## Computed bulk modulus and mean nearest-neighbour distance of crystals that contain cobalt

The following table gives the bulk modulus and mean nearest-neighbour distance for 9 crystals that contain cobalt. These values come from MACE-MPA-0 calculations carried out in MACE 0.3.16.

| crystal | structure | bulk modulus (GPa) | mean nearest-neighbour distance (Å) |
|---|---|---|---|
| TiV3Co8Sn4 | Pm-3m | 177.79 | 2.6026 |
| HfAlCo2 | P4/mmm | 174.81 | 2.5867 |
| Al4CoPtRu2 | Cmmm | 199.75 | 2.5610 |
| MnFeCo2Ni4 | P-4m2 | 185.26 | 2.4998 |
| Mn2FeCo2Ni7 | Pm | 188.32 | 2.4983 |
| CoPtGe2 | Pmn2_1 | 145.19 | 2.4243 |
| CoRuSi4 | C2/m | 167.34 | 2.3278 |
| Li2TiCoO4 | P-1 | 125.56 | 1.9880 |
| MnCo2Ni4PtB8 | Cm | 242.38 | 1.9467 |

The mean nearest-neighbour distance spans from 1.9467 Å for MnCo2Ni4PtB8 to 2.6026 Å for TiV3Co8Sn4. The bulk modulus and the mean nearest-neighbour distance show no clear relation in this set.